Calculations with PBEsol in VASP 6.6.1 provide the ionisation energy and minimum direct gap of the 11 films that contain hafnium shown in the table below. The structures used here are those obtained from a previous relaxation with PBE.

| crystal | crystal structure | film | ionisation energy (eV) | minimum direct gap (eV) |
|---|---|---|---|---|
| HfTiS4(010) | Pc | 17.9 Å | 5.92 | 0.45 |
| HfAl2PbO6(11-20) | P-3m1 | 7.0 Å | 4.73 | 1.75 |
| HfSnO4(001) | P2_1/c | 10.8 Å | 6.71 | 2.18 |
| Sr2HfTiO6(100) | I4/m | 11.3 Å | 6.14 | 2.94 |
| Y2HfO5(001) | Cmcm | 10.9 Å | 4.43 | 3.31 |
| SrHfO3(100) | I4/mcm | 11.6 Å | 6.01 | 3.79 |
| ZrHfO4(100) | I-4m2 | 6.0 Å | 6.52 | 3.83 |
| HfTiO4(100) | Pmn2_1 | 7.8 Å | 7.43 | 3.86 |
| HfSiO4(110) | I4_1/amd | 4.7 Å | 7.89 | 3.87 |
| HfO2(100) | Pca2_1 | 10.5 Å | 7.08 | 4.05 |
| Li2HfF6(11-20) | P-31m | 10.1 Å | 7.60 | 4.72 |

A higher ionisation energy is, for the most part, accompanied by a larger minimum direct gap. HfSnO4(001) departs from this tendency. Its ionisation energy is higher than that of SrHfO3(100) (6.71 eV against 6.01 eV), yet its minimum direct gap is smaller (2.18 eV against 3.79 eV). Another such case is that of HfTiS4(010) and Y2HfO5(001). The ionisation energy of HfTiS4(010), 5.92 eV, is higher than that of Y2HfO5(001), 4.43 eV, whereas the minimum direct gap of HfTiS4(010) (0.45 eV) is smaller than that of Y2HfO5(001) (3.31 eV). The minimum direct gap ranges from 0.45 eV for HfTiS4(010) to 4.72 eV for Li2HfF6(11-20).